The minimum direct gap, bulk modulus and elastic constant C11 shown below for 9 crystals of space group P-3m1 were calculated with optB88-vdW, with every run done in CP2K.

```
crystal     minimum direct gap (eV)  bulk modulus (GPa)  C11 (GPa)
Ge3I4Br2                       1.10               18.34         39
Y2Ge2Te5                       1.00               32.24         71
HfSnSe4                        0.97               33.23        111
HfSnS4                         1.65               38.67        136
SrCa2As2                       1.78               39.26         71
ZrTiS4                         0.41               41.60        141
GeSn2Te2Se                     0.25               42.95         80
PtSnS4                         1.29               44.39        156
Hf2CN4                         2.84              174.90        233
```

Knowing the minimum direct gap of a crystal in this set tells us little about its elastic constant C11.